# Calculated in-plane Young's modulus and mean nearest-neighbour distance of single layers

For 8 single layers, in-plane Young's modulus and mean nearest-neighbour distance were calculated with LDA using CP2K 2026.2. The results are given below.

| crystal | in-plane Young's modulus (N/m) | mean nearest-neighbour distance (Å) |
|---|---|---|
| PbSe | 58.42 | 2.737 |
| In2TeSe | 49.58 | 2.713 |
| GaInTe3 | 54.25 | 2.693 |
| SnSe | 40.95 | 2.665 |
| GeSnPI | 66.58 | 2.599 |
| Ge | 60.16 | 2.290 |
| ZrTiS6 | 93.93 | 2.279 |
| NiO | 109.17 | 1.852 |

NiO has the highest in-plane Young's modulus, at 109.17 N/m. SnSe has the lowest, at 40.95 N/m. Crystals with a higher in-plane Young's modulus tend to have a smaller mean nearest-neighbour distance. PbSe and SnSe do not follow this tendency. PbSe has the higher in-plane Young's modulus (58.42 N/m against 40.95 N/m), but its mean nearest-neighbour distance is larger (2.737 Å against 2.665 Å). Of the crystals listed, 3 contain selenium. Their mean in-plane Young's modulus is 49.65 N/m, against 76.82 N/m for the others.